### Band gap and surface energy of films that contain hydrogen: calculated values

The table lists the band gap and surface energy of 12 films that contain hydrogen, as calculated at the PBE level with FLEUR.

```
crystal,crystal structure,film,band gap (eV),surface energy (J/m²)
BaSrH4(101),P4/mmm,14.1 Å,1.3,0.255
Sr2H3I(11-20),P-3m1,10.6 Å,2.4,0.386
NaH(110),rock salt,6.8 Å,2.9,0.453
Na3HF2(100),C2/m,10.0 Å,3.6,0.519
MgH2(100),rutile,13.5 Å,3.4,0.543
CaMgH4(100),P2_1/m,17.3 Å,2.5,0.708
LaH3(110),Fm-3m,5.9 Å,1.1,0.814
TiH2(111),fluorite,17.9 Å,0.0,1.289
ZrH(101),P4_2/mmc,8.2 Å,0.0,1.518
NiH(110),rock salt,21.1 Å,0.0,1.575
ZrHfH4(010),C2/m,3.5 Å,0.0,1.587
VMoH(010),Cm,7.9 Å,0.0,2.597
```

Crystals with a larger band gap tend to have a lower surface energy. MgH2(100) goes against this: its band gap is larger than that of BaSrH4(101) (3.4 eV against 1.3 eV), yet its surface energy is higher (0.543 J/m² against 0.255 J/m²). Among the crystals listed, the surface energy is highest for VMoH(010), at 2.597 J/m², and lowest for BaSrH4(101), at 0.255 J/m².